This entry records gap between filled and empty levels and maximum atomic spin moment of 17 carbon-doped crystals that contain nitrogen. The values were calculated with PBEsol, using Quantum ESPRESSO.

| crystal | crystal structure | defect | gap between filled and empty levels (eV) | max. spin moment of an atom (μB) |
|---|---|---|---|---|
| ScAlN2 | P3m1 | C-doped, cell of 36 atoms | 0.854 | 0.413 |
| Hf3Si3N8 | R3 | C-doped, cell of 28 atoms | 0.814 | 0.382 |
| SrSi6N8 | Imm2 | C-doped, cell of 30 atoms | 0.620 | 0.340 |
| BN | – | C-doped, sheet, cell of 32 atoms | 0.605 | 0.213 |
| TiSi5N8 | Pm | C-doped, cell of 28 atoms | 0.219 | 0.334 |
| Sn3N4 | P6_3/m | C-doped, cell of 28 atoms | 0.191 | 0.488 |
| V3Ga3N8 | Pm | C-doped, cell of 28 atoms | 0.190 | 0.328 |
| GaAlN2 | Pmn2_1 | C-doped, cell of 32 atoms | 0.111 | 0.321 |
| Sc2Al3InN6 | P31m | C-doped, cell of 36 atoms | 0.096 | 0.317 |
| AlBN2 | C222 | C-doped, +3% biaxial strain in the (110) plane, cell of 32 atoms | 0.038 | 0.193 |
| Li2MnN2 | P-3m1 | C-doped, cell of 45 atoms | 0.000 | 2.463 |
| BeSiN2 | I-42d | C-doped, cell of 32 atoms | 0.000 | 0.332 |
| ScIn3N4 | P3m1 | C-doped, cell of 32 atoms | 0.000 | 0.428 |
| Y2GaN3 | P3m1 | C-doped, cell of 24 atoms | 0.000 | 0.431 |
| Y2ScAlN4 | R3m | C-doped, cell of 32 atoms | 0.000 | 0.358 |
| AlN | zinc blende | C-doped, cell of 54 atoms | 0.000 | 0.329 |
| ZnSiN2 | R3m | C-doped, −1.2% biaxial strain in the (0001) plane, cell of 28 atoms | 0.000 | 0.181 |

At the top of the range in maximum atomic spin moment stood C-doped Li2MnN2 with 2.463 μB, and at the bottom C-doped ZnSiN2 with 0.181 μB. In this set, maximum atomic spin moment and gap between filled and empty levels appeared unrelated. With a maximum atomic spin moment of 0.340 μB, C-doped SrSi6N8 was close to C-doped TiSi5N8 at 0.334 μB. In gap between filled and empty levels, however, the two stood apart, at 0.620 eV and 0.219 eV.